**Films with (010) faces: mean nearest-neighbour distance, band gap, surface energy and work function**

The following table gives the calculated mean nearest-neighbour distance, band gap, surface energy and work function for each of 7 films with (010) faces. All values were obtained with r2SCAN in VASP 6.6.1.

```
crystal,crystal structure,film,mean nearest-neighbour distance (Å),band gap (eV),surface energy (J/m²),work function (eV)
MgZn2CdO4(010),Amm2,4.0 Å,1.94,0.000,2.853,5.8
MgZnO2(010),Cmmm,11.7 Å,1.91,0.000,3.528,5.2
NiPdSi2(010),Pmmn,6.6 Å,2.34,0.000,1.343,4.9
Cu2Pt(010),P2_1/m,5.4 Å,2.50,0.000,1.938,4.8
TaWMo(010),Amm2,4.5 Å,2.63,0.000,3.078,4.6
Ta2MoCN2(010),Amm2,18.2 Å,2.05,0.000,3.525,4.5
AgW3(010),Immm,4.4 Å,2.66,0.000,2.306,4.4
```

On the whole, crystals with a larger work function have a smaller mean nearest-neighbour distance. Consider, as a counterexample, Cu2Pt(010) and Ta2MoCN2(010). The work function is 4.8 eV for Cu2Pt(010) and 4.5 eV for Ta2MoCN2(010), whereas the mean nearest-neighbour distance is 2.50 Å and 2.05 Å, so the mean nearest-neighbour distance of Cu2Pt(010) is larger despite its larger work function. Among these crystals, AgW3(010) has the largest mean nearest-neighbour distance and MgZnO2(010) the smallest.